Below are distance to the site's neighbours, substitution energy and density of states near the Fermi level of 9 point defects in crystals that contain sulfur. All values were calculated with PBEsol using the unnamed code.

```
crystal    crystal structure                             defect  mean distance to neighbours (Å)  substitution energy (eV)  DOS within 0.4 eV of the Fermi level (states/eV per atom)
Ta3NbS8                    –  As-doped, sheet, cell of 36 atoms                             2.65                       2.2                                                       0.59
TaAgS3                  Cmcm         Nb-doped, cell of 30 atoms                             2.55                       0.0                                                       0.08
Ni2SeS                 P-6m2         Te-doped, cell of 36 atoms                             2.56                       0.6                                                       0.69
V5S4                    I4/m          C-doped, cell of 27 atoms                             2.15                       2.4                                                       0.62
Cu3AsS4                I-42m          N-doped, cell of 32 atoms                             1.92                       1.7                                                       0.34
ThSiS                 I4/mmm         Cl-doped, cell of 30 atoms                             2.94                       0.5                                                       0.26
CoNi2S4               spinel         Bi-doped, cell of 28 atoms                             2.56                       2.8                                                       0.59
Cd2SnSeS2               I4mm         Al-doped, cell of 30 atoms                             2.50                      -1.2                                                       0.09
MnZnS2                P4/mmm         Fe-doped, cell of 32 atoms                             2.46                       0.7                                                       0.39
```

Of all entries, Bi-doped CoNi2S4 reaches the highest substitution energy (2.8 eV), while Al-doped Cd2SnSeS2 has the lowest (-1.2 eV). A higher substitution energy tends to go with a higher density of states near the Fermi level in this set. The trend breaks for As-doped Ta3NbS8 and Te-doped Ni2SeS. Although the substitution energy of As-doped Ta3NbS8 is higher, at 2.2 eV against 0.6 eV, its density of states near the Fermi level of 0.59 states/eV per atom is lower than the 0.69 states/eV per atom of Te-doped Ni2SeS. Energies are given for neutral defects, with atoms exchanged with the pure elements.